# Values of elastic constant C12 and maximum zone-centre phonon frequency without LO shift calculated for crystals that contain magnesium

The elastic constant C12 and maximum zone-centre phonon frequency without LO shift reported here for 8 crystals that contain magnesium are calculated values. They were obtained with UPET, using PET-OMat-S.

```
crystal             C12 (GPa)  max. phonon at Γ, no LO shift (cm⁻¹)
MgCd4SeS4 (R3m)            42                                   350
MgSc4MnSe8 (F-43m)         48                                   285
Mg3Cu3SeS5 (P3m1)          55                                   376
MgZnSe2 (I-42d)            41                                   284
MgCu2SiS4 (I-42m)          66                                   486
KMgBi (P4/nmm)              9                                   234
MgZn2Se3 (I-4m2)           24                                   311
CaMgTeSe (R3m)             30                                   260
```

Where the elastic constant C12 is higher, the maximum zone-centre phonon frequency without LO shift is mostly higher too. One deviation from the trend is found when MgZnSe2 is compared with MgZn2Se3: with a higher elastic constant C12 (41 GPa against 24 GPa), MgZnSe2 nevertheless has a maximum zone-centre phonon frequency without LO shift that is lower (284 cm⁻¹ against 311 cm⁻¹).